**Computed transverse speed of sound and mean nearest-neighbour distance for crystals with the rock-salt structure**

Using optB88-vdW as implemented in SIESTA 5.4.2, we computed the transverse speed of sound and mean nearest-neighbour distance of 10 crystals with the rock-salt structure. The table below summarizes these values.

| crystal | transverse speed of sound (km/s) | mean nearest-neighbour distance (Å) |
|---|---|---|
| HfN | 3.36 | 2.2729 |
| NaBr | 2.02 | 2.9885 |
| TiN | 5.98 | 2.1273 |
| YS | 3.11 | 2.7664 |
| SrO | 3.55 | 2.5885 |
| CdS | 2.53 | 2.7536 |
| LaS | 2.71 | 2.9534 |
| ZnO | 3.68 | 2.1506 |
| ScS | 4.01 | 2.6112 |
| ZrN | 4.50 | 2.3034 |

- Among these crystals, NaBr has the largest mean nearest-neighbour distance at 2.9885 Å, while TiN has the smallest at 2.1273 Å.
- In general, the mean nearest-neighbour distance is smaller where the transverse speed of sound is higher, although the trend is not strict.
- An exception is ScS: its transverse speed of sound is higher than that of HfN (4.01 km/s against 3.36 km/s), yet its mean nearest-neighbour distance is larger (2.6112 Å against 2.2729 Å).
- The series TiN 2.1273 Å, ZrN 2.3034 Å, HfN 2.2729 Å, in which a single element moves down its group, shows no monotonic change in the mean nearest-neighbour distance.